### A table of degree of spin polarisation near the Fermi level and density of states near the Fermi level for elemental crystals

Let me start with what is in the table: 7 elemental crystals and their degree of spin polarisation near the Fermi level and density of states near the Fermi level, each value from a FLEUR MaX-R8.1 calculation with PBEsol. Before any of these calculations, the crystal structures had been relaxed with PBE, which is another method.

| crystal | degree of spin polarisation (%) | DOS within 0.2 eV of the Fermi level (states/eV per atom) |
|---|---|---|
| Ho (hcp) | 92 | 17.5 |
| Ni (hcp) | 83 | 2.1 |
| Ni (fcc) | 80 | 1.7 |
| Co (fcc) | 73 | 1.2 |
| Co (P6_3/mmc) | 65 | 0.9 |
| Co (hcp) | 64 | 0.9 |
| Fe (bcc) | 47 | 1.0 |

Broadly, crystals with a higher degree of spin polarisation near the Fermi level also have a higher density of states near the Fermi level, though not every pair follows this. One exception is Co (P6_3/mmc) against Fe: Co (P6_3/mmc) has the higher degree of spin polarisation near the Fermi level (65 % against 47 %), yet its density of states near the Fermi level is lower, 0.9 states/eV per atom against 1.0 states/eV per atom.